### Maximum zone-centre phonon frequency without LO shift, Poisson's ratio and minimum optical phonon frequency in crystals of space group R-3m

The table lists the maximum zone-centre phonon frequency without LO shift, Poisson's ratio and minimum optical phonon frequency of 8 crystals of space group R-3m, calculated with LDA in VASP.

| crystal | max. phonon at Γ, no LO shift (cm⁻¹) | Poisson's ratio | min. optical phonon at Γ (cm⁻¹) |
|---|---|---|---|
| SrCaO2 | 461.9 | 0.239 | 146.4 |
| NaYSe2 | 221.5 | 0.238 | 129.2 |
| NaBiF4 | 442.7 | 0.294 | 87.4 |
| C | 1608.3 | 0.204 | 18.2 |
| NaSbF4 | 443.8 | 0.306 | -85.7 |
| NaAsF4 | 463.2 | 0.331 | -178.3 |
| LiBiF4 | 458.2 | 0.339 | -214.4 |
| NaPF4 | 459.0 | 0.412 | -319.3 |

A higher Poisson's ratio generally goes with a lower minimum optical phonon frequency in this set. SrCaO2 and C run counter to this trend. The Poisson's ratio is 0.239 for SrCaO2 and 0.204 for C, whereas the minimum optical phonon frequency is 146.4 cm⁻¹ and 18.2 cm⁻¹, so that the minimum optical phonon frequency of SrCaO2 is higher despite its higher Poisson's ratio.

Along NaPF4 0.412, NaAsF4 0.331, NaSbF4 0.306, NaBiF4 0.294, where one element descends its group in the periodic table, every step lowers the Poisson's ratio. Among the entries, the highest Poisson's ratio belongs to NaPF4, at 0.412, and the lowest to C, at 0.204. Imaginary phonon frequencies are listed in the table as negative values. Each such entry indicates that the structure is not stable in this form.